Computed values of band gaps for crystals that contain potassium

Calculations with PBE0@PBE in GPAW 26.7.0 yield the band gaps of 11 crystals that contain potassium, which the table collects. Relaxation of the crystal structures had been done with PBE before the present calculations. The column of mean atomic mass follows from the chemical formula and was not calculated.

\begin{tabular}{lrr}
\hline
crystal & band gap (eV) & mean atomic mass (u) \\
\hline
KF (rock salt) & 8.843 & 29.0 \\
KSrCO3F (P-6m2) & 6.615 & 29.4 \\
KYZr2O6 (Amm2) & 6.374 & 40.6 \\
KLaZr2O6 (Pmm2) & 6.050 & 45.6 \\
CsKSnH6O6 (R3) & 5.933 & 26.2 \\
KNbO3 (R3m) & 4.964 & 36.0 \\
KI (CsCl type) & 4.884 & 83.0 \\
K2ZrZnO4 (F-43m) & 4.237 & 37.3 \\
K2Zn3P2I2 (Ima2) & 3.777 & 65.6 \\
KSiSn2P3 (Pmc2\_1) & 2.321 & 56.8 \\
K2Ca2BiAs (P4mm) & 2.088 & 73.7 \\
\hline
\end{tabular}

The largest band gap in the table belongs to KF, the smallest band gap to K2Ca2BiAs. Crystals with a larger band gap tend to have a lower mean atomic mass, though not without exception. Compare KI and KSiSn2P3: the first has the larger band gap, 4.884 eV against 2.321 eV, but its mean atomic mass is higher, 83.0 u against 56.8 u. The tendency also fails for KSrCO3F and CsKSnH6O6. Of the two, KSrCO3F has the larger band gap, at 6.615 eV against 5.933 eV, while its mean atomic mass (29.4 u) is higher than that of CsKSnH6O6 (26.2 u). A nearly equal band gap, 4.964 eV for KNbO3 and 4.884 eV for KI, does not mean a similar mean atomic mass. The values are 36.0 u and 83.0 u.